### Formation energy, volume per atom, density and density of states near the Fermi level of crystals of space group C2/m

For 11 crystals of space group C2/m, we collect here the formation energy, volume per atom, density and density of states near the Fermi level as obtained from r2SCAN calculations carried out in VASP 6.6.1.

| crystal | formation energy (eV/atom) | volume per atom (Å³) | density (g/cm³) | DOS within 0.2 eV of the Fermi level (states/eV per atom) |
|---|---|---|---|---|
| Ta3Nb2C5 | -0.72 | 11.19 | 11.7 | 0.332 |
| Zr2TaMoC4 | -0.74 | 11.78 | 8.9 | 0.339 |
| TaNb4N5 | -1.17 | 10.83 | 9.5 | 0.339 |
| LiZr2S4 | -1.81 | 20.50 | 3.7 | 0.341 |
| Hf2SiGe | -0.47 | 18.06 | 10.5 | 0.371 |
| Zr2Ti3N5 | -1.93 | 10.61 | 6.2 | 0.404 |
| CaZrAl8 | -0.15 | 19.39 | 3.0 | 0.416 |
| Cr2Al2C3 | 0.15 | 10.39 | 4.4 | 0.486 |
| MgHf4Pt | -0.37 | 20.17 | 12.8 | 0.611 |
| Cr2Mo2C3 | 0.01 | 10.58 | 7.4 | 0.651 |
| Ti2W5 | -0.03 | 15.99 | 15.1 | 0.776 |

Knowing the density of a crystal in this set says little about its formation energy.